Table of formation energy and minimum direct gap for 7 crystals of space group P3m1 that contain sulfur. The calculations were done in GPAW with WC.

| crystal | formation energy (eV/atom) | minimum direct gap (eV) |
|---|---|---|
| LiAlS2 | -1.148 | 1.43 |
| MgCdS2 | -1.038 | 1.87 |
| Mg6SeS5 | -1.403 | 2.63 |
| LiSbS2 | -0.603 | 0.74 |
| Zn3CdS4 | -0.759 | 1.48 |
| Cd3HgSe2S2 | -0.489 | 0.17 |
| Be3CdS4 | -0.902 | 1.97 |

Formation energy and minimum direct gap tend to move in opposite directions here: where the formation energy is higher, the minimum direct gap is mostly smaller. Not every pair follows it. For Be3CdS4 the formation energy is -0.902 eV/atom and for LiAlS2 it is -1.148 eV/atom, but the minimum direct gap of Be3CdS4 (1.97 eV) is larger than that of LiAlS2 (1.43 eV).